### Mean nearest-neighbour distance and maximum zone-centre phonon frequency without LO shift of crystals that contain lead

The mean nearest-neighbour distance and maximum zone-centre phonon frequency without LO shift of 17 crystals that contain lead were calculated with MACE 0.3.16 at the MACE-MPA-0 level and are collected in the table.

```
crystal,structure,mean nearest-neighbour distance (Å),"max. phonon at Γ, no LO shift (cm⁻¹)"
SnPb4Te5,C2/m,3.246,107
Mg2Pb,antifluorite,2.994,188
Ge3Sn4Pb,Pm,2.642,195
Cd2PbSeS2,P3m1,2.653,229
Ag2GePbSe4,Ama2,2.547,237
Mg3PbS4,R3m,2.523,358
Si5GePb2,Cm,2.480,367
PbSbO2,P6_3/mmc,2.195,434
BaNb2PbO6,P4/mmm,2.237,441
CaPt6PbO8,Pm-3,2.139,497
K2PbO3,Cmcm,2.291,572
Sr2HfPbO6,P4/m,2.204,677
CdPbTe2O6,Pm,2.021,703
SiGePb2O8,Pm,1.947,731
Zr2SnPbO6,P4/mmm,2.269,736
ZrSn2Pb3O9,P-3m1,2.212,763
Ba3Ta2PbO9,P6_3/mmc,2.188,796
```

The highest maximum zone-centre phonon frequency without LO shift belongs to Ba3Ta2PbO9 (796 cm⁻¹), the lowest maximum zone-centre phonon frequency without LO shift to SnPb4Te5 (107 cm⁻¹). The mean nearest-neighbour distance generally runs against the maximum zone-centre phonon frequency without LO shift: where one is higher, the other is usually smaller.

Not every pair fits. Zr2SnPbO6 has a maximum zone-centre phonon frequency without LO shift of 736 cm⁻¹ and CaPt6PbO8 one of 497 cm⁻¹, yet the mean nearest-neighbour distance of Zr2SnPbO6 (2.269 Å) is larger than that of CaPt6PbO8 (2.139 Å). Splitting the table, the 10 crystals that contain oxygen give a mean maximum zone-centre phonon frequency without LO shift of 635 cm⁻¹, the remainder 240 cm⁻¹.